The table lists the transverse speed of sound and linear thermal expansion coefficient at 300 K of 14 crystals of four elements, calculated with PBEsol in Quantum ESPRESSO.

| crystal | structure | transverse speed of sound (km/s) | linear thermal expansion at 300 K (×10⁻⁶/K) |
|---|---|---|---|
| AlBAsN | R3m | 4.9 | 4 |
| Li4Al4Si3Ge | P-43m | 4.7 | 12 |
| ZrHfSi2O8 | I-4m2 | 4.3 | 3 |
| Li4Al4SiGe3 | P-43m | 4.1 | 13 |
| InBPN | P3m1 | 3.8 | 4 |
| SrAlSiH | P3m1 | 3.7 | 13 |
| AlBSbN | R3m | 3.4 | 5 |
| Hf2SiGeS2 | P-4m2 | 3.3 | 8 |
| Li2MgZnAs2 | P-4m2 | 3.2 | 16 |
| BaAlGeH | P3m1 | 2.9 | 13 |
| SrCaBrN | P2/m | 2.8 | 17 |
| Li2ZnCdAs2 | P-4m2 | 2.7 | 16 |
| BaSrCd4As4 | C2/m | 2.1 | 14 |
| BaZnAsF | P4/nmm | 1.8 | 16 |

ZrHfSi2O8 sits at the bottom of the linear thermal expansion coefficient at 300 K range with 3 ×10⁻⁶/K, and SrCaBrN at the top with 17 ×10⁻⁶/K. Across the table, a higher transverse speed of sound generally occurs with a smaller linear thermal expansion coefficient at 300 K. Compared with InBPN, Li4Al4Si3Ge has a higher transverse speed of sound (4.7 km/s versus 3.8 km/s) and yet a larger linear thermal expansion coefficient at 300 K (12 ×10⁻⁶/K versus 4 ×10⁻⁶/K). The 3 crystals that contain boron have a mean linear thermal expansion coefficient at 300 K of 4 ×10⁻⁶/K, the others one of 13 ×10⁻⁶/K.